# Minimum direct gaps for a set of crystals that contain nitrogen

For 11 crystals that contain nitrogen, the minimum direct gaps were calculated with r2SCAN+rVV10, using VASP, and the results are collected in the following table. All structures used here had been relaxed beforehand, with PBE. The mean atomic mass is not a result of the calculations but follows directly from the chemical formula.

| crystal | structure | minimum direct gap (eV) | mean atomic mass (u) |
|---|---|---|---|
| LuN | rock salt | 1.204 | 94.5 |
| GeSn2N4 | Pm | 0.673 | 52.3 |
| Zr5SnN8 | F-43m | 1.318 | 49.1 |
| ScInN2 | C2/m | 1.855 | 46.9 |
| YGaN2 | P-4m2 | 2.019 | 46.7 |
| ScGa6InN8 | R-3m | 1.373 | 43.1 |
| Al2GaInN4 | R3m | 1.292 | 36.8 |
| Sc2GaN3 | P3m1 | 2.433 | 33.6 |
| Sc2AlGaN4 | Cm | 1.930 | 30.3 |
| ScAlN2 | I4_1/amd | 1.483 | 25.0 |
| AlN | P6_3/mmc | 3.760 | 20.5 |

The largest minimum direct gap in the table is found for AlN, at 3.760 eV, and the smallest minimum direct gap for GeSn2N4, at 0.673 eV. Crystals with a higher mean atomic mass are generally found to have a smaller minimum direct gap, although the trend is not followed in every case. An exception to this is found in ScInN2 and Al2GaInN4. The mean atomic mass of ScInN2 is higher (46.9 u against 36.8 u), yet its minimum direct gap is larger, at 1.855 eV compared with 1.292 eV. Another case of this kind is found when YGaN2 is compared with ScAlN2. The higher mean atomic mass belongs to YGaN2 (46.7 u versus 25.0 u), but a minimum direct gap of 2.019 eV is obtained for it, which is larger than the 1.483 eV of ScAlN2.